### Density, formation energy and volume per atom in crystals that contain tantalum from calculations

For 10 crystals that contain tantalum, the density, formation energy and volume per atom were calculated with PBEsol. The calculations were done in SIESTA. The table shows the results. The mean atomic mass follows from the formula alone. No calculation was needed for it.

| crystal | density (g/cm³) | formation energy (eV/atom) | mean atomic mass (u) | volume per atom (Å³) |
|---|---|---|---|---|
| Ta3NbO8 (C2/m) | 9.1 | −2.81 | 63.6 | 11.64 |
| Ba2TaBiO6 (Pmm2) | 7.2 | −2.60 | 76.1 | 17.50 |
| Ta4Nb4P7C (Imm2) | 9.1 | −0.90 | 82.8 | 15.07 |
| Ta6As5P (P-62m) | 12.2 | −0.63 | 124.3 | 16.90 |
| TaAs (WC type) | 12.4 | −0.55 | 127.9 | 17.17 |
| Ta3CoPd2Ge3 (Amm2) | 12.7 | −0.37 | 114.7 | 15.03 |
| TaMoC2 (C2/m) | 11.8 | −0.34 | 75.2 | 10.63 |
| Ta3Si3C5 (Cm) | 9.9 | 0.02 | 62.5 | 10.51 |
| TaW3Si3Ge (Pmm2) | 12.3 | 0.03 | 111.2 | 15.04 |
| Ta2CdMo (Heusler) | 13.6 | 0.27 | 142.6 | 17.37 |

The volume per atom ranges from 10.51 Å³ for Ta3Si3C5 to 17.50 Å³ for Ba2TaBiO6. Crystals with a larger volume per atom tend to have a higher mean atomic mass as well. This is a general trend and not a strict rule.

One exception can be seen when Ba2TaBiO6 is compared with Ta6As5P. Ba2TaBiO6 has the larger volume per atom, 17.50 Å³ against 16.90 Å³. But its mean atomic mass is lower, 76.1 u against 124.3 u. Ba2TaBiO6 and Ta2CdMo have nearly the same volume per atom, 17.50 Å³ and 17.37 Å³. Their mean atomic mass, however, is clearly different: 76.1 u against 142.6 u.